Films that contain phosphorus: mean nearest-neighbour distance and work function

The table lists the mean nearest-neighbour distance and work function of 14 films that contain phosphorus. All values were calculated with PBEsol in Quantum ESPRESSO 7.5.

```
crystal          crystal structure                    film  mean nearest-neighbour distance (Å)  work function (eV)
LaP(110)                 rock salt                  12.7 Å                               2.8807               3.304
Zr4AuP(101)                 P4/mcc                   8.3 Å                               2.6679               3.635
ZrNbP(001)                    Pnma                   4.1 Å                               2.5387               3.926
ZrMoP2(11-20)                P-6m2                   6.6 Å                               2.4288               3.947
Nb2PC(11-20)              P6_3/mmc                   8.2 Å                               2.2288               4.114
TiP(11-20)                P6_3/mmc                   6.9 Å                               2.3667               4.402
ZrP2(010)                     Pnma                   7.0 Å                               2.4338               4.477
MoP(11-20)                P6_3/mmc                   4.8 Å                               2.3599               4.507
MoP4(001)                     C2/c                  10.8 Å                               2.2212               4.899
WP2(110)                      C2/m                   5.8 Å                               2.3648               4.938
Ga5P3N2(110)                     –  10 Å, N at the surface                               2.1293               4.938
NbMnP2(10-10)                P-3m1                   8.5 Å                               2.3460               4.956
Ta2NbPN2(10-10)                  –   9 Å, P at the surface                               2.1545               4.957
Co2P(001)                     Pnma                   9.8 Å                               2.1668               4.960
```

As a rule, the work function is smaller where the mean nearest-neighbour distance is larger. The rule is not strict. Not every pair fits. For WP2(110) the mean nearest-neighbour distance is 2.3648 Å and the work function is 4.938 eV. For Nb2PC(11-20) they are 2.2288 Å and 4.114 eV. The work function of WP2(110) is larger, although its mean nearest-neighbour distance is larger. The largest work function belongs to Co2P(001), at 4.960 eV. The smallest work function belongs to LaP(110), at 3.304 eV. Of the crystals listed, 4 contain zirconium. Mean work function: 3.996 eV. Mean for the remainder: 4.598 eV.